Computed values for crystals of space group P3m1: volume per atom, formation energy and density

Below are the volume per atom, formation energy and density of 12 crystals of space group P3m1. All values come from calculations with PBE+D3(BJ) in GPAW.

| crystal | volume per atom (Å³) | formation energy (eV/atom) | density (g/cm³) |
|---|---|---|---|
| NbWTe2Se2 | 22.449 | -0.463 | 8.505 |
| Hf3Ta2Te2Se8 | 23.627 | -0.977 | 8.360 |
| Bi2TeSe | 31.161 | -0.258 | 8.320 |
| BiSbTe2 | 32.172 | -0.145 | 7.561 |
| ZrNb4TeSe9 | 21.609 | -0.878 | 6.666 |
| ZrHf3Se4S4 | 22.971 | -1.519 | 6.451 |
| PtSnS4 | 20.496 | -0.489 | 5.969 |
| Zr4Se5S3 | 23.044 | -1.313 | 5.140 |
| VMoSeS3 | 17.413 | -0.920 | 5.119 |
| Ge2Sn2SeS7 | 21.205 | -0.401 | 4.477 |
| Al8Te3Se3S2 | 25.844 | -0.532 | 3.613 |
| Al2SbP | 24.327 | -0.248 | 3.527 |

- The density does not rise or fall with the volume per atom in any consistent manner here.
- The density is the mean atomic mass divided by the volume per atom. With the mass in u and the volume in Å³, multiplying by 1.6605 gives the density in g/cm³.
- The volume per atom of ZrNb4TeSe9 (21.609 Å³) is close to that of Ge2Sn2SeS7 (21.205 Å³). Their density, however, differs clearly, at 6.666 g/cm³ against 4.477 g/cm³.
- Averaged over the 6 crystals that contain tellurium, the density comes to 7.171 g/cm³, compared with 5.114 g/cm³ for the rest.
- Of the crystals in the table, NbWTe2Se2 has the highest density (8.505 g/cm³) and Al2SbP has the lowest density (3.527 g/cm³).